Band gaps in a set of crystals that contain oxygen

We calculated the band gaps of 19 crystals that contain oxygen with r2SCAN, using GPAW. The results are summarized in the table. Before these calculations, all structures were relaxed with PBE. The mean atomic mass in the table follows from the chemical formula alone.

| crystal | structure | band gap (eV) | mean atomic mass (u) |
|---|---|---|---|
| Al3GaO6 | R3 | 5.31 | 24.67 |
| ZrHf3O8 | C222 | 4.80 | 62.89 |
| NaLiTa2O6 | R3 | 3.79 | 48.78 |
| LaYAl2O6 | P4/mmm | 3.65 | 37.78 |
| TiO2 | P4_2/nmc | 2.94 | 26.62 |
| BaSrTi2O6 | Pm | 2.61 | 41.67 |
| SnSiO4 | Cmmm | 2.58 | 35.13 |
| PbZrO3 | P4mm | 2.58 | 69.28 |
| AlGa2InO6 | P-3m1 | 2.56 | 37.72 |
| Mg2SnO4 | spinel | 2.54 | 33.05 |
| TiO2 | I4_1/amd | 2.53 | 26.62 |
| Li2TaSbO6 | P4/m | 2.27 | 41.26 |
| Zr2TiO6 | Immm | 2.12 | 36.26 |
| SiGeSn2O8 | Immm | 1.81 | 38.84 |
| HfTeO4 | Cmmm | 1.55 | 61.68 |
| TiO2 | fluorite | 1.50 | 26.62 |
| HfGeO4 | P-4m2 | 1.40 | 52.52 |
| HfPbO4 | Cmmm | 1.19 | 74.95 |
| ScTi2AlO6 | P4/mmm | 0.00 | 26.37 |

The band gap ranges from 0.00 eV for ScTi2AlO6 to 5.31 eV for Al3GaO6. In this table, the band gap and the mean atomic mass show no clear relation to each other. The crystals PbZrO3 and Mg2SnO4 have nearly the same band gap (2.58 eV and 2.54 eV), but clearly different values of the mean atomic mass: 69.28 u and 33.05 u.